### The density, formation energy and mean nearest-neighbour distance of crystals of space group Cm that contain antimony

For 10 crystals of space group Cm that contain antimony I calculated the density, formation energy and mean nearest-neighbour distance with SevenNet-l3i5, running the calculations in SevenNet. The results are in the table that follows.

<table>
<tr><th>crystal</th><th>density (g/cm³)</th><th>formation energy (eV/atom)</th><th>mean nearest-neighbour distance (Å)</th></tr>
<tr><td>Al3SbAs2</td><td>3.744</td><td>-0.3603</td><td>2.5356</td></tr>
<tr><td>AlGa4SbAs4</td><td>4.838</td><td>-0.3186</td><td>2.5058</td></tr>
<tr><td>Ga3SbAs2</td><td>5.190</td><td>-0.2592</td><td>2.5206</td></tr>
<tr><td>Ga2In2SbP3</td><td>4.721</td><td>-0.2419</td><td>2.4900</td></tr>
<tr><td>Ga5InSb3P3</td><td>4.954</td><td>-0.2285</td><td>2.4860</td></tr>
<tr><td>Ga5InSb3As2P</td><td>5.208</td><td>-0.2226</td><td>2.5300</td></tr>
<tr><td>Ga3InSb2AsP</td><td>5.147</td><td>-0.2150</td><td>2.5123</td></tr>
<tr><td>In3SbAs2</td><td>5.354</td><td>-0.1873</td><td>2.7138</td></tr>
<tr><td>Al2Ga2InSb5</td><td>4.885</td><td>-0.1427</td><td>2.7049</td></tr>
<tr><td>Bi2SbAs3</td><td>7.131</td><td>0.0443</td><td>2.7103</td></tr>
</table>

On the whole, the formation energy is higher where the density is higher, though not in every case. Compare Ga3SbAs2 with Al2Ga2InSb5. Although Ga3SbAs2 has the higher density, 5.190 g/cm³ against 4.885 g/cm³, its formation energy of -0.2592 eV/atom is lower than that of Al2Ga2InSb5, -0.1427 eV/atom. For Al3SbAs2 -0.3603 eV/atom, Ga3SbAs2 -0.2592 eV/atom, In3SbAs2 -0.1873 eV/atom, where one element is replaced by the next heavier member of its group, the formation energy goes up every time.